**Calculated maximum zone-centre phonon frequency without LO shift, Debye temperature, elastic constant C44 and elastic constant C12 for crystals of space group R-3m**

Here we compare 16 crystals of space group R-3m. We calculate their maximum zone-centre phonon frequency without LO shift, Debye temperature, elastic constant C44 and elastic constant C12 with SevenNet-l3i5, using SevenNet.

| crystal | max. phonon at Γ, no LO shift (cm⁻¹) | elastic Debye temperature (K) | C44 (GPa) | C12 (GPa) |
|---|---|---|---|---|
| Cu3AuO2 | 613.8 | 83 | 4.80 | 106 |
| Sc2GeTe2Se2 | 298.0 | 132 | 3.09 | 19 |
| KInSe2 | 156.9 | 199 | 14.70 | 30 |
| NiIrSi4 | 294.8 | 203 | 14.37 | 114 |
| SrPbF4 | 303.1 | 284 | 31.09 | 46 |
| Mn3Ni3Ge2 | 274.7 | 303 | 45.42 | 115 |
| BaPd4O8 | 541.3 | 316 | 16.37 | 71 |
| Ta2BP | 576.6 | 334 | 109.08 | 119 |
| MgPtO2 | 739.0 | 341 | 30.96 | 74 |
| FeNi2Pt | 338.8 | 354 | 81.35 | 156 |
| Ru5Si4Ge | 309.4 | 363 | 58.70 | 225 |
| Hf5CN4 | 582.1 | 447 | 143.10 | 174 |
| Na4LiF5 | 480.6 | 449 | 29.98 | 35 |
| TiSiO4 | 1132.5 | 453 | 22.65 | 93 |
| Zr4NbN5 | 470.0 | 575 | 143.38 | 173 |
| MgGeN2 | 653.1 | 631 | 79.31 | 148 |

The Debye temperature is highest for MgGeN2 and lowest for Cu3AuO2: 631 K against 83 K. Where the elastic constant C44 is higher, the Debye temperature tends to be higher too. The tendency fails for Ta2BP against TiSiO4: the elastic constant C44 of Ta2BP is higher (109.08 GPa versus 22.65 GPa), and still its Debye temperature is lower (334 K versus 453 K). On average, the Debye temperature is 551 K for the 3 crystals that contain nitrogen and 293 K for the others.